Crystals of three elements: band gap and density from calculation

The values in the table are the band gap and density of 11 crystals of three elements, each calculated with HSE06 in VASP 6.6.1.

```
crystal            band gap (eV)  density (g/cm³)
SnSiO4 (P6_3mc)            5.015             2.64
Si3CN4 (Pm)                1.935             3.00
AlB2N3 (P-4m2)             3.548             3.49
SrCa2Te3 (C2/m)            2.376             4.46
CaSnO3 (R-3)               4.860             5.12
Li2HfF6 (P-31m)            9.964             5.14
Cd4Te3Se (Cm)              1.299             5.61
AlAgO2 (R-3m)              2.865             6.27
AlAgO2 (P6_3/mmc)          2.908             6.28
Zr3HfO8 (I-42m)            5.851             7.24
Hf3Si3N8 (C2)              2.940             7.53
```

No clear link between the band gap and the density emerged from these values. The density ranged from 2.64 g/cm³ for SnSiO4 to 7.53 g/cm³ for Hf3Si3N8.